Listed are 9 crystals that contain selenium with their density of states near the Fermi level, formation energy and volume per atom, as calculated by PBEsol in VASP.

| crystal | structure | DOS within 0.2 eV of the Fermi level (states/eV per atom) | formation energy (eV/atom) | volume per atom (Å³) |
|---|---|---|---|---|
| Ge4TeSe2S | Pmm2 | 0.02 | -0.18 | 22.5 |
| GaCuSeS | P3m1 | 0.25 | -0.41 | 20.3 |
| InAuSeO | P4mm | 0.36 | -0.24 | 18.0 |
| CuBiSe2 | R3m | 0.42 | -0.08 | 25.9 |
| InAuTeSe | P4mm | 0.42 | -0.15 | 23.8 |
| FeHSe2 | Pnnm | 0.45 | -0.18 | 13.6 |
| WSeO6 | P4/mmm | 0.46 | -1.10 | 13.1 |
| CdCu3Se2S2 | P3m1 | 0.68 | -0.20 | 19.8 |
| Nb4Se3 | R-3m | 0.80 | -0.29 | 17.9 |

A higher formation energy mostly goes with a larger volume per atom. The tendency does not hold for FeHSe2 compared with GaCuSeS. With formation energy values of -0.18 eV/atom and -0.41 eV/atom, their volumes per atom are 13.6 Å³ and 20.3 Å³, so the volume per atom of FeHSe2 is smaller. For CuBiSe2, a volume per atom of 25.9 Å³ is obtained, the largest in the table. The smallest, 13.1 Å³, is obtained for WSeO6.